Survey of Debye temperature and bulk modulus in crystals that contain carbon

The table lists the Debye temperature and bulk modulus of 9 crystals that contain carbon, calculated with GFN1-xTB in tblite 0.8.0.

| crystal | elastic Debye temperature (K) | bulk modulus (GPa) |
|---|---|---|
| Si3GeC4 (P-43m) | 867 | 194 |
| TiSi4C5 (R3m) | 813 | 192 |
| SiC (I2_12_12_1) | 803 | 198 |
| Ti2VCN2 (C2/m) | 705 | 236 |
| HfTi3C4 (C2/m) | 636 | 227 |
| V3CN2 (C2/m) | 622 | 189 |
| Si8GeC (Imm2) | 543 | 101 |
| ZrSi3Ge3C (P3m1) | 326 | 88 |
| Ge5Sn2C (P3m1) | 194 | 74 |

The Debye temperature ranges from 194 K for Ge5Sn2C to 867 K for Si3GeC4. The bulk modulus and the Debye temperature broadly increase together across the table. An exception is Ti2VCN2. With a higher bulk modulus than Si3GeC4 (236 GPa and 194 GPa), it has the lower Debye temperature (705 K and 867 K). HfTi3C4 and TiSi4C5 form a further exception. Although HfTi3C4 has a higher bulk modulus (227 GPa, compared with 192 GPa for TiSi4C5), its Debye temperature is lower: 636 K, compared with 813 K. Crystals that contain germanium, 4 in number, show a mean Debye temperature of 482 K, while the others show 716 K.